Table of lattice parameter c and mean nearest-neighbour distance for crystals of space group P1 that contain platinum

These are calculated values, not measured ones: lattice parameter c and mean nearest-neighbour distance for 12 crystals of space group P1 that contain platinum, computed with PBEsol using VASP 6.6.1.

| crystal | c (Å) | mean nearest-neighbour distance (Å) |
|---|---|---|
| La9Pd5Pt | 7.750 | 2.96 |
| La9Pd2Pt4 | 7.744 | 2.96 |
| PdPt7Si7Ge | 7.205 | 2.43 |
| Pd3Pt5Se8 | 6.924 | 2.43 |
| Pd5Pt3Se8 | 6.918 | 2.43 |
| Pt8SeS7 | 6.616 | 2.31 |
| AuPtGe2Sn6 | 6.446 | 2.72 |
| AgAu3Pt | 6.391 | 2.82 |
| Ag2Au3Pt5 | 6.326 | 2.78 |
| Pt3Te2Se2S2 | 6.197 | 2.51 |
| AuPtGe7Sn | 6.062 | 2.62 |
| Al3Pd2Pt2Ge | 4.888 | 2.58 |

For this set, knowing the lattice parameter c tells you little about the mean nearest-neighbour distance. Of these crystals, 4 contain germanium. Their mean lattice parameter c is 6.150 Å, while the others have a mean of 6.858 Å. La9Pd5Pt has the largest lattice parameter c in the table at 7.750 Å, and Al3Pd2Pt2Ge the smallest lattice parameter c at 4.888 Å.